### Computed band gaps for crystals that contain titanium

For 7 crystals that contain titanium, band gaps were calculated with r2SCAN, using the unnamed plane-wave code. The results are tabulated below. Geometry came from a prior PBE relaxation. Mean atomic mass follows directly from composition and needs no calculation.

```
crystal,structure,band gap (eV),mean atomic mass (u)
Zr2TiO6,Immm,2.092,36
TiTaAl4Co6,Pmm2,0.000,58
BaCaTiO4,I4mm,2.155,41
TiWO5,Pmma,0.733,45
ZrHf6TiC2N6,Pm,0.000,82
TiO2,P4_2/mnm,2.167,27
TiCo,CsCl type,0.000,53
```

Mean atomic mass and band gap tend to move in opposite directions: where mean atomic mass is higher, band gap is usually smaller. The tendency does not hold for BaCaTiO4 and Zr2TiO6. Despite a higher mean atomic mass (41 u against 36 u), BaCaTiO4 has a larger band gap, 2.155 eV against 2.092 eV. Mean band gap: 1.787 eV for the 4 crystals that contain oxygen, 0.000 eV for the rest.

Some of these crystals exist only on paper. The calculations do not show which of them can be made.